Calculated mean nearest-neighbour distance, effective electron mass, density and effective hole mass of crystals that contain aluminium

Calculations with PBEsol, performed in VASP 6.6.1, provide the mean nearest-neighbour distance, effective electron mass, density and effective hole mass of 9 crystals that contain aluminium, which are shown in the table.

| crystal | mean nearest-neighbour distance (Å) | electron mass (mₑ) | density (g/cm³) | hole mass (mₑ) |
|---|---|---|---|---|
| ZnAl2Ga2CdO8 (Imm2) | 1.95 | 0.266 | 5.636 | 1.0 |
| Y4AlGaN6 (R3) | 2.05 | 0.334 | 4.938 | 0.9 |
| MgAl2SnO6 (R32) | 1.91 | 0.308 | 5.086 | 0.6 |
| AlGa4InN6 (P3) | 1.94 | 0.174 | 5.919 | 0.4 |
| Al2In3BN6 (P31m) | 1.82 | 0.148 | 5.707 | 0.4 |
| Al2GaIn2P5 (R3m) | 2.39 | 0.134 | 3.788 | 0.2 |
| Al4InSb2As3 (R3m) | 2.54 | 0.076 | 4.336 | 0.2 |
| Al3GaInSb5 (Pm) | 2.67 | 0.129 | 4.810 | 0.1 |
| AlGa2SbAs2 (Pmn2_1) | 2.48 | 0.040 | 4.921 | 0.1 |

Among the crystals in the table, Al3GaInSb5 has the largest mean nearest-neighbour distance, at 2.67 Å, and Al2In3BN6 the smallest, at 1.82 Å. As a rule, though not without exceptions, the crystals whose mean nearest-neighbour distance is larger are those whose density is lower. A case that does not fit is that of Al3GaInSb5 and Al2GaIn2P5. The mean nearest-neighbour distance is 2.67 Å for Al3GaInSb5 and 2.39 Å for Al2GaIn2P5, and the density is 4.810 g/cm³ and 3.788 g/cm³, so the crystal with the larger mean nearest-neighbour distance here has the higher density. Not all of these crystals are necessarily obtainable in practice, since calculations like these cannot show that, and some exist only on paper.